This table holds 13 crystals of space group Pmmn. For each one it gives the maximum zone-centre phonon frequency without LO shift and mean nearest-neighbour distance, as calculated with PET-OMat-S in UPET 0.3.1.

| crystal | max. phonon at Γ, no LO shift (cm⁻¹) | mean nearest-neighbour distance (Å) |
|---|---|---|
| ZrTiC2 | 646 | 2.22 |
| Hf2SiC | 594 | 2.34 |
| WMoSi4 | 445 | 2.61 |
| TiNiSi2 | 408 | 2.38 |
| WSiGe | 402 | 2.64 |
| ZrTiSi2 | 389 | 2.63 |
| CoSi | 384 | 2.34 |
| ZrTiGe2 | 287 | 2.68 |
| Ni3Pd | 259 | 2.50 |
| Cu3Ag | 217 | 2.58 |
| Cu2SnBi | 203 | 2.65 |
| GaPt2Bi | 194 | 2.64 |
| CuAg2Sn | 155 | 2.87 |

The mean nearest-neighbour distance is largest for CuAg2Sn (2.87 Å) and smallest for ZrTiC2 (2.22 Å). The table shows a trend. When the mean nearest-neighbour distance is larger, the maximum zone-centre phonon frequency without LO shift is mostly lower. Compare WMoSi4 and CoSi: mean nearest-neighbour distance 2.61 Å and 2.34 Å, maximum zone-centre phonon frequency without LO shift 445 cm⁻¹ and 384 cm⁻¹. Here the crystal with the larger mean nearest-neighbour distance has the higher maximum zone-centre phonon frequency without LO shift, against the trend.